The unnamed code was used to compute the density and volume per atom of 13 crystals that contain aluminium with r2SCAN+D3(BJ). The table collects the results. The mean atomic mass is not a calculated result. It follows directly from each formula.

```
crystal             density (g/cm³)  volume per atom (Å³)  mean atomic mass (u)
AlGa2Tl3TeSe5 (Cm)             6.29                  28.6                   109
AlAgTe2 (I-42d)                5.37                  30.2                    98
Ga3AlAs4 (P-4m2)               4.95                  22.5                    67
GaAlN2 (P-4m2)                 4.80                  10.8                    31
Ti3AlN2 (P6_3/mmc)             4.71                  11.7                    33
GaAlAs2 (Cm)                   4.55                  22.5                    62
Al5Mo (R32)                    4.29                  14.9                    38
AlGa2In3P6 (P31m)              4.25                  22.7                    58
AlInS3 (R32)                   4.07                  19.4                    48
Sc3AlN4 (Pm)                   3.64                  12.4                    27
Al2PN (Ima2)                   2.77                  14.8                    25
AlGaB10As2N10 (P1)             2.77                  12.4                    21
Al2PN (R3m)                    2.77                  14.8                    25
```

The volume per atom and the mean atomic mass tend to rise together. Where the volume per atom is larger, the mean atomic mass is usually higher too. Al2PN (Ima2) and Ti3AlN2 go against the trend. The volume per atom is 14.8 Å³ for Al2PN (Ima2) and 11.7 Å³ for Ti3AlN2. But the mean atomic mass is 25 u for Al2PN (Ima2) and 33 u for Ti3AlN2, so it is lower for Al2PN (Ima2).